**Calculated lattice parameter a, Young's modulus and density of crystals with the Heusler structure**

The calculations used PET-OMat-S in UPET 0.3.1 and cover 13 crystals with the Heusler structure. For each, the table gives the lattice parameter a, Young's modulus and density.

```
crystal,a (Å),Young's modulus (GPa),density (g/cm³)
TiAl2Ni,6.09,81.2,4.7
LiNi2Si,5.53,155.6,6.0
Zr2MnAl,6.59,90.3,6.1
LiNi2Ge,5.67,99.0,7.2
LiAl2Ir,6.04,158.5,7.6
LiIn2Pd,6.62,66.5,7.8
ScInAg2,6.80,70.2,7.9
TiCo2Sn,6.08,227.2,8.4
TiMnRh2,6.14,111.7,8.8
LiGa2Ir,6.10,99.2,9.9
LiIn2Ir,6.54,95.0,10.2
AlNi2W,5.91,122.5,10.6
Ni2AuSn,6.19,62.4,12.1
```

There is a tendency for the Young's modulus to be lower where the lattice parameter a is larger. The tendency does not hold for TiCo2Sn and LiNi2Ge. Although TiCo2Sn has a larger lattice parameter a, 6.08 Å compared with 5.67 Å, its Young's modulus of 227.2 GPa is higher than the 99.0 GPa of LiNi2Ge. A further exception is found for Zr2MnAl relative to Ni2AuSn. Its lattice parameter a of 6.59 Å is larger than the value of 6.19 Å for Ni2AuSn. Its Young's modulus, however, is higher, at 90.3 GPa compared with 62.4 GPa. The mean Young's modulus is 77.2 GPa among the 3 crystals that contain indium and 120.8 GPa among the others. Along LiAl2Ir 158.5 GPa, LiGa2Ir 99.2 GPa, LiIn2Ir 95.0 GPa, where only one element changes down a group, each step lowers the Young's modulus.